**Films that contain antimony: net spin moment per atom, work function and density of states near the Fermi level**

For 9 films that contain antimony, the net spin moment per atom, work function and density of states near the Fermi level were calculated with LDA. The calculations were done in CP2K. The table shows the results. The structures used here come from an earlier relaxation with PBEsol.

| crystal | crystal structure | film | net moment per atom (μB) | work function (eV) | DOS within 0.2 eV of the Fermi level (states/eV per atom) |
|---|---|---|---|---|---|
| VSb2(101) | I4/mcm | 6.3 Å | 0.261 | 4.67 | 0.774 |
| MnNiSb(110) | half-Heusler | 10.3 Å | 1.336 | 4.55 | 0.354 |
| CrSb(10-10) | NiAs type | 6.8 Å | 1.488 | 4.97 | 0.545 |
| Cr2SbTe(11-20) | P-6m2 | 4.0 Å | 1.645 | 4.65 | 0.598 |
| Cr2SbAs(100) | Pmn2_1 | 7.3 Å | 1.416 | 4.65 | 0.695 |
| MnSiSb2(11-20) | P3m1 | 8.1 Å | 0.783 | 4.84 | 0.619 |
| MnCo2Sb(110) | Heusler | 4.2 Å | 1.428 | 4.26 | 1.309 |
| MnNi2Sb(110) | Heusler | 6.3 Å | 1.096 | 4.53 | 0.709 |
| NaFe2Sb2(100) | I4/mmm | 3.5 Å | 1.023 | 4.35 | 0.556 |

The net spin moment per atom ranges from 0.261 μB for VSb2(101) to 1.645 μB for Cr2SbTe(11-20). I could not find a clear trend between the density of states near the Fermi level and the net spin moment per atom in this table. Of the crystals in the table, 3 contain chromium. Their mean net spin moment per atom is 1.516 μB. The mean net spin moment per atom of all others is 0.988 μB.